# Crystals of space group P4/mcc that contain oxygen, calculated lattice parameter c and band gap

VASP calculations with PBE gave the lattice parameter c and band gap of the 13 crystals of space group P4/mcc that contain oxygen tabulated below. Calculations of this kind do not show whether all of these crystals can be made. Some exist only on paper.

```
crystal    c (Å)  band gap (eV)
Sr2HfSnO6  8.338            3.3
Sr2HfTiO6  8.171            2.6
NbRuPb2O6  8.125            0.0
Sr2TiRuO6  7.786            0.0
Sr2ZrHfO6  8.363            3.8
Sr2TiSnO6  8.148            2.4
Sr2ZrRuO6  8.205            0.0
Sr2HfTaO6  8.249            0.0
NbO4       5.427            0.0
Sr2ZrSnO6  8.384            3.2
Sr2ZrTiO6  8.221            2.5
Sr2RuSnO6  8.156            0.0
Sr2HfRuO6  8.161            0.0
```

A larger band gap tends to go with a larger lattice parameter c. Against this, Sr2TiSnO6 has a larger band gap than Sr2ZrRuO6 (2.4 eV against 0.0 eV) but a smaller lattice parameter c (8.148 Å against 8.205 Å). Sr2ZrSnO6 has the largest lattice parameter c in the table (8.384 Å), NbO4 the smallest lattice parameter c (5.427 Å).